The table lists the outward shift of the neighbours, maximum shift of a host atom and defect formation energy of 8 sodium vacancies in crystals that contain antimony. All values were calculated with PBEsol in VASP 6.6.1.

| crystal | crystal structure | defect | mean outward shift of neighbours (Å) | max. shift of a host atom (Å) | defect formation energy (eV) |
|---|---|---|---|---|---|
| Na3SbO3 | I-43m | Na vacancy, cell of 27 atoms | 0.13 | 0.28 | 3.2 |
| NaZnSb | P4/nmm | Na vacancy, −1.5% biaxial strain in the (001) plane, cell of 23 atoms | −0.04 | 0.10 | 1.0 |
| Na2Ti2Sb2O | I4/mmm | Na vacancy, cell of 34 atoms | −0.03 | 0.11 | 1.0 |
| NaSbO2 | C2/c | Na vacancy, cell of 31 atoms | 0.13 | 0.25 | 3.1 |
| Na6BiSb | P-6m2 | Na vacancy (next to 1 Bi, 7 Na and 3 Sb), cell of 23 atoms | −0.11 | 0.31 | 1.3 |
| Na2Sb4O11 | R-3c | Na vacancy, cell of 33 atoms | 0.05 | 0.08 | 5.2 |
| NaCdSb | Pnma | Na vacancy, cell of 23 atoms | −0.03 | 0.10 | 1.3 |
| NaSbO3 | R-3 | Na vacancy, cell of 39 atoms | 0.04 | 0.16 | 5.3 |

No clear tendency links the maximum shift of a host atom to the defect formation energy here. Sorted by maximum shift of a host atom, the table starts with the Na vacancy in Na2Sb4O11 at 0.08 Å. It ends with the Na vacancy in Na6BiSb at 0.31 Å.